**Results for crystals of three elements: density and band gap**

We ran AM05 calculations in SIESTA 5.4.2 for 9 crystals of three elements. The table gives the resulting density and band gap for each of them.

| crystal | structure | density (g/cm³) | band gap (eV) |
|---|---|---|---|
| CoNiTe4 | P-3m1 | 7.8 | 0.000 |
| Cu2BrCl | Amm2 | 5.8 | 0.290 |
| MgCu2O3 | Pmmn | 5.6 | 0.000 |
| ZnSnTe2 | P6_3mc | 5.0 | 0.364 |
| Mg2SnO4 | Pbam | 4.8 | 2.610 |
| Li2AuBi | F-43m | 9.1 | 0.000 |
| AlGa2As3 | I-4m2 | 4.7 | 0.852 |
| Rb3CrBr6 | I4/mmm | 3.3 | 1.138 |
| KMgAs | P6_3mc | 2.3 | 0.463 |

Looking at the density column, the values range from 2.3 g/cm³ for KMgAs up to 9.1 g/cm³ for Li2AuBi. In most cases, the crystal with the higher density has the smaller band gap. An exception: Mg2SnO4 has a density of 4.8 g/cm³ and KMgAs one of 2.3 g/cm³, so the density of Mg2SnO4 is higher. Even so, the band gap of Mg2SnO4 (2.610 eV) is larger than that of KMgAs (0.463 eV).